**Results for crystals that contain indium: effective hole mass, band gap and effective electron mass**

Below are the effective hole mass, band gap and effective electron mass of 8 crystals that contain indium, all calculated with PBE+D3(BJ) using VASP. I took the structures from an earlier relaxation with PBEsol.

| crystal | hole mass (mₑ) | band gap (eV) | electron mass (mₑ) |
|---|---|---|---|
| AlInHgTe4 (I-4) | 0.2 | 1.037 | 0.10 |
| LiInAg6S4 (I222) | 0.9 | 1.121 | 1.23 |
| Al2Ga3InAs6 (P31m) | 0.1 | 0.481 | 0.05 |
| ZnIn2Te4 (I-4) | 0.2 | 0.938 | 0.09 |
| AlGaInAs3 (Imm2) | 0.1 | 0.510 | 0.04 |
| AlIn3Hg2Te8 (C2) | 0.2 | 0.706 | 0.08 |
| Al3InHg2Te8 (C2) | 0.2 | 0.906 | 0.19 |
| Al2GaInN4 (P-42m) | 0.5 | 1.935 | 0.21 |

In this set, Al2GaInN4 has the largest band gap and Al2Ga3InAs6 the smallest band gap, with values of 1.935 eV and 0.481 eV. The effective hole mass and the band gap tend to move together in this set: crystals with a larger effective hole mass usually have a larger band gap. An exception to this is LiInAg6S4. Its effective hole mass (0.9 mₑ) is larger than that of Al2GaInN4 (0.5 mₑ), yet its band gap (1.121 eV) is smaller than the 1.935 eV of Al2GaInN4.